### Calculated values: Debye temperature and maximum zone-centre phonon frequency without LO shift of crystals that contain sodium

All values below are calculated results, not measurements: Debye temperature and maximum zone-centre phonon frequency without LO shift of 10 crystals that contain sodium, obtained with r2SCAN using the unnamed code.

```
crystal            structure  elastic Debye temperature (K)  max. phonon at Γ, no LO shift (cm⁻¹)
K3NaSe2O8              P-3m1                          335.5                                 929.5
NaNbO3                   R3c                          493.6                                 916.6
Na2TaNbO6             P4/mmm                          654.2                                 895.8
NaSbO3      cubic perovskite                          683.2                                 775.4
Cs2NaMoF6              Fm-3m                          273.3                                 504.9
NaMgAs                P4/nmm                          322.4                                 315.6
K2Na3Cl5              I4/mmm                          277.4                                 238.4
Na2SrCdSb2            Pmc2_1                          201.0                                 191.0
NaIn2               P6_3/mmc                          195.5                                 158.8
NaAgTe                P4/nmm                          175.6                                 142.3
```

There is a positive tendency between Debye temperature and maximum zone-centre phonon frequency without LO shift. Where the Debye temperature is higher, the maximum zone-centre phonon frequency without LO shift is mostly higher too. The tendency breaks for NaSbO3 and K3NaSe2O8. Although the Debye temperature of NaSbO3 (683.2 K) is higher than that of K3NaSe2O8 (335.5 K), the maximum zone-centre phonon frequency without LO shift of NaSbO3 (775.4 cm⁻¹) is lower than that of K3NaSe2O8 (929.5 cm⁻¹).

Maximum zone-centre phonon frequency without LO shift ranges from 142.3 cm⁻¹ for NaAgTe to 929.5 cm⁻¹ for K3NaSe2O8. 4 of the crystals contain oxygen. Their mean maximum zone-centre phonon frequency without LO shift is 879.3 cm⁻¹, compared with 258.5 cm⁻¹ for the rest.